The 7 crystals of space group Pm-3n in the table come with their volume per atom and density of states near the Fermi level. These are LAK results from VASP 6.6.1. Note on the mass column: these values come from the formulas, not from the calculations.

| crystal | mean atomic mass (u) | volume per atom (Å³) | DOS within 0.2 eV of the Fermi level (states/eV per atom) |
|---|---|---|---|
| Ti3Sb | 66.3 | 18.2 | 1.6 |
| Nb3Ga | 87.1 | 18.2 | 1.4 |
| Zr3Sn | 98.1 | 23.5 | 1.3 |
| Ti3Ir | 84.0 | 16.1 | 1.2 |
| Cr3Si | 46.0 | 11.5 | 0.7 |
| Mo3Sn | 101.6 | 17.2 | 0.6 |
| GaMo3 | 89.4 | 15.7 | 0.5 |

On the whole, the volume per atom is larger in crystals whose density of states near the Fermi level is higher. Ti3Sb and Zr3Sn go against this tendency. Ti3Sb has the higher density of states near the Fermi level (1.6 states/eV per atom against 1.3 states/eV per atom), but its volume per atom is smaller (18.2 Å³ against 23.5 Å³). The volume per atom ranges from 11.5 Å³ for Cr3Si to 23.5 Å³ for Zr3Sn.